# Table of gap between filled and empty levels and defect formation energy for selenium interstitials

Below are the calculated gap between filled and empty levels and defect formation energy of 14 selenium interstitials. All values come from r2SCAN calculations in VASP.

| crystal | crystal structure | defect | gap between filled and empty levels (eV) | defect formation energy (eV) |
|---|---|---|---|---|
| Sn3TeSeS | P3m1 | Se interstitial, cell of 25 atoms | 0.15 | 1.87 |
| GeSnSeS | R3m | Se interstitial, cell of 29 atoms | 0.31 | 1.36 |
| Pb4Se3S | P4/mmm | Se interstitial, cell of 33 atoms | 0.56 | 1.47 |
| VCu3Se4 | P-43m | Se interstitial, cell of 33 atoms | 0.65 | 2.18 |
| Al2Se3 | R3 | Se interstitial, cell of 31 atoms | 0.90 | 2.93 |
| BaSe3 | P-42_1m | Se interstitial, cell of 33 atoms | 0.90 | 1.65 |
| K2Se3 | Cmc2_1 | Se interstitial, cell of 31 atoms | 0.98 | 2.33 |
| Tl3AsSe3 | R3m | Se interstitial, cell of 29 atoms | 1.16 | 0.61 |
| Zn3Te2Se | P3m1 | Se interstitial, cell of 25 atoms | 1.38 | 1.82 |
| Zn6TeSe3S2 | Pm | Se interstitial, cell of 25 atoms | 1.40 | 2.52 |
| Zn2Cd2SeS3 | Pm | Se interstitial, cell of 33 atoms | 1.47 | 1.68 |
| Zn3Cd3SeS5 | Cm | Se interstitial, cell of 25 atoms | 1.55 | 1.65 |
| MgZnSe2 | R-3m | Se interstitial, cell of 29 atoms | 1.59 | 1.81 |
| Rb2Li2SeS | P2_1/m | Se interstitial, cell of 25 atoms | 3.02 | 0.99 |

The gap between filled and empty levels ranges from 0.15 eV for the Se interstitial in Sn3TeSeS to 3.02 eV for the Se interstitial in Rb2Li2SeS. No clear link between the defect formation energy and the gap between filled and empty levels is apparent in these data.

Energies of the neutral defects are referenced to the pure elements, with which atoms are exchanged.